We calculated the volume per atom and bulk modulus of 12 crystals of four elements with PBE+D3(BJ), using the unnamed code. The results are collected in the table. The mean atomic mass in the table was taken from the formula, not calculated.

```
crystal,structure,volume per atom (Å³),mean atomic mass (u),bulk modulus (GPa)
LaYGeI2,P2/m,34.08,110.85,25.8
ZrHf3P4I4,P3m1,26.20,104.85,32.9
GaIn3Te2Se2,P3m1,30.97,103.42,25.8
ZrWTe2S2,P-6m2,22.66,99.06,47.6
Ga2In2Te3S,R3m,30.10,97.99,27.5
TaWAs2Cl2,P-6m2,18.37,97.59,58.6
In3TeSeS,Cm,30.69,97.18,23.0
WMoSe3S,P3m1,19.14,91.46,58.5
ZrHf2PtS8,P-1,20.80,74.98,38.3
Nb2SeS3Br4,Cm,24.11,68.06,26.3
NbW2MoS8,Pmm2,17.64,67.75,62.6
Al3GaTeSe3,Cm,25.97,64.40,28.9
```

As a tendency, a higher bulk modulus went with a smaller volume per atom in this table. An exception to this was found in ZrHf3P4I4 compared with Nb2SeS3Br4: 32.9 GPa against 26.3 GPa for the bulk modulus, which is higher for ZrHf3P4I4, but 26.20 Å³ against 24.11 Å³ for the volume per atom, which is larger for ZrHf3P4I4. The highest bulk modulus in the table was found for NbW2MoS8, at 62.6 GPa. The lowest bulk modulus was that of In3TeSeS, at 23.0 GPa.